**Maximum atomic spin moments across crystals of two elements**

This table holds calculated values of maximum atomic spin moments for 12 crystals of two elements. The calculations used PBEsol and were run in SIESTA. Before these calculations, all structures were relaxed with a different method, PBE. The mean atomic mass column is computed from the chemical formula alone.

| crystal | structure | mean atomic mass (u) | max. spin moment of an atom (μB) |
|---|---|---|---|
| CuO2 | Fd-3m | 31.85 | 0.0 |
| RuH3 | R-3c | 26.02 | 0.0 |
| NiRh7 | Im-3m | 97.38 | 0.5 |
| Nb6Fe7 | R-3m | 72.95 | 1.4 |
| Mn3Ge | P6_3/mmc | 59.36 | 1.5 |
| CrSn2 | Fddd | 96.47 | 1.6 |
| CoCu | P-3m1 | 61.24 | 1.6 |
| Fe7Ni | Im-3m | 56.20 | 2.6 |
| Fe2Ni3 | Immm | 57.55 | 2.7 |
| Fe5Pd | P-3m1 | 64.27 | 2.8 |
| Fe4O5 | Cmcm | 33.71 | 3.8 |
| Mn4O5 | Cmcm | 33.31 | 4.5 |

In these data, the maximum atomic spin moment does not follow the mean atomic mass in any clear way.